## Results for density and mean nearest-neighbour distance of crystals that contain arsenic

The density and mean nearest-neighbour distance of 11 crystals that contain arsenic were calculated with optB88-vdW by means of SIESTA. The values are reported in the table below.

| crystal | density (g/cm³) | mean nearest-neighbour distance (Å) |
|---|---|---|
| BaAgAs (P-6m2) | 6.3 | 2.9512 |
| Na2AuAs (Cmcm) | 5.8 | 2.7648 |
| TiSnAs2Se2 (Imm2) | 5.6 | 2.6371 |
| HfTl2As2S6 (P-3) | 5.3 | 2.5255 |
| GaB2As3 (P3m1) | 5.0 | 2.1646 |
| AlGaIn4As6 (P3m1) | 5.0 | 2.5935 |
| GaInAsP (Pm) | 4.8 | 2.4750 |
| AlInSbAs (Pmm2) | 4.7 | 2.6291 |
| AlGaInAs3 (P3m1) | 4.6 | 2.5322 |
| Ga2In2AsP3 (Pm) | 4.5 | 2.4811 |
| Sr3As2 (Immm) | 3.5 | 3.1107 |

Among the crystals listed, Sr3As2 has the largest mean nearest-neighbour distance, at 3.1107 Å, whereas the smallest mean nearest-neighbour distance, 2.1646 Å, belongs to GaB2As3. For these crystals, knowledge of the mean nearest-neighbour distance gives no clear indication of the density.